### Calculated band gaps of crystals of three elements

We calculated the band gaps of 11 crystals of three elements with TASK as implemented in GPAW, and the values are collected in the table. The geometries used here were taken from earlier relaxations with PBE. Unlike the other columns, the mean atomic mass was derived from the chemical formula rather than from the calculations.

| crystal | mean atomic mass (u) | band gap (eV) |
|---|---|---|
| KLuS2 (R-3m) | 69.5 | 3.75 |
| CdZnS2 (P-4m2) | 60.5 | 2.88 |
| ZrPtSi (half-Heusler) | 104.8 | 1.63 |
| Si3SnC4 (P3m1) | 31.4 | 1.76 |
| ZnCdO2 (P3m1) | 52.4 | 1.16 |
| BC2N (Pmm2) | 12.2 | 2.14 |
| Ga4P3F3 (C2) | 42.9 | 1.87 |
| KNaCl2 (P-3m1) | 33.2 | 8.53 |
| TaCu3Se4 (P-43m) | 85.9 | 2.04 |
| ZrCoSb (half-Heusler) | 90.6 | 1.36 |
| Ga4AsP3 (P-43m) | 55.8 | 2.23 |

Among these crystals, the band gap reached its maximum of 8.53 eV for KNaCl2 and its minimum of 1.16 eV for ZnCdO2. Within this table, the mean atomic mass could not be predicted from the band gap.